The table below lists the change in volume per atom, density of states near the Fermi level, substitution energy and distance to the site's neighbours of 13 point defects in crystals that contain tantalum, calculated with r2SCAN in VASP.

```
crystal     crystal structure                      defect  change in volume (%)  DOS within 0.4 eV of the Fermi level (states/eV per atom)  substitution energy (eV)  mean distance to neighbours (Å)
TaNbN                    P31m   B-doped, cell of 27 atoms                  1.14                                                        0.3                      2.03                           2.1984
TaNb2N3                  Cmcm   H-doped, cell of 24 atoms                 −0.16                                                        0.3                      3.60                           2.2047
TiTaC2                 P4/mmm  Hf-doped, cell of 32 atoms                  1.20                                                        0.3                      0.01                           2.2516
Hf2Ta3NbC6               P2/m  Mo-doped, cell of 24 atoms                 −0.52                                                        0.3                      1.76                           2.2658
TaC                 rock salt  Bi-doped, cell of 54 atoms                  1.64                                                        0.3                      7.43                           2.3383
Ta3WN4                  P-6m2  Bi-doped, cell of 32 atoms                  3.00                                                        0.2                      6.90                           2.4476
TaNb2CN2                 P3m1  Bi-doped, cell of 24 atoms                  3.67                                                        0.4                      7.23                           2.4481
TaNb2Ru2W                P4mm   V-doped, cell of 24 atoms                 −1.13                                                        0.9                      0.31                           2.7296
TaNbGa6                P4/mmm  Zn-doped, cell of 32 atoms                 −0.20                                                        0.2                     −0.13                           2.7986
Ta3Nb                   Fm-3m  Li-doped, cell of 32 atoms                 −0.69                                                        1.2                      1.52                           2.8075
TaAl3                    Cmmm   W-doped, cell of 36 atoms                 −0.68                                                        0.4                      0.64                           2.8106
Ta2W                   P4/mmm   V-doped, cell of 24 atoms                 −1.02                                                        0.9                      0.23                           2.8285
Ta                        bcc   Y-doped, cell of 32 atoms                  1.28                                                        1.3                      2.01                           2.9653
```

The substitution energy ranges from −0.13 eV for Zn-doped TaNbGa6 to 7.43 eV for Bi-doped TaC. Crystals with a higher substitution energy tend to have a larger change in volume per atom as well, although the trend is not perfect. Mo-doped Hf2Ta3NbC6 and Hf-doped TiTaC2 go against this tendency. The substitution energy is higher for Mo-doped Hf2Ta3NbC6 (1.76 eV) than for Hf-doped TiTaC2 (0.01 eV), whereas the change in volume per atom of Mo-doped Hf2Ta3NbC6, −0.52 %, is smaller than that of Hf-doped TiTaC2, 1.20 %.

We treat the defects as neutral and give their energies for exchange of atoms with the pure elements.